**Calculated maximum shift of a host atom and outward shift of the neighbours for point defects in crystals that contain selenium**

Each of the 7 point defects in crystals that contain selenium in the table was calculated with r2SCAN+D3(BJ) in VASP, and the table gives the resulting maximum shift of a host atom and outward shift of the neighbours.

```
crystal     crystal structure                                                defect  max. shift of a host atom (Å)  mean outward shift of neighbours (Å)
ZrPtTeSe3                P3m1                   Zr-on-Pt antisite, cell of 24 atoms                            0.2                                  0.17
Nb2WMoSe8                Pmm2  Se vacancy (next to 2 Mo and 1 Nb), cell of 23 atoms                            0.2                                 −0.14
PtSe2               CdI2 type                   Se-on-Pt antisite, cell of 27 atoms                            0.1                                  0.13
NbWSe4                  P-6m2                          Nb vacancy, cell of 23 atoms                            0.1                                  0.03
WSeS                       Pm    W vacancy (next to 2 S and 4 Se), cell of 23 atoms                            0.5                                 −0.01
NbSnSe4                 P-3m1                          Sn vacancy, cell of 23 atoms                            0.0                                 −0.03
ZrHfTe2Se2              P-3m1                   Zr-on-Hf antisite, cell of 24 atoms                            0.0                                  0.02
```

Of all the entries, the Zr-on-Pt antisite in ZrPtTeSe3 reaches the largest outward shift of the neighbours and the Se vacancy in Nb2WMoSe8 the smallest, with 0.17 Å and −0.14 Å respectively. In this table, maximum shift of a host atom and outward shift of the neighbours show no clear relation to each other.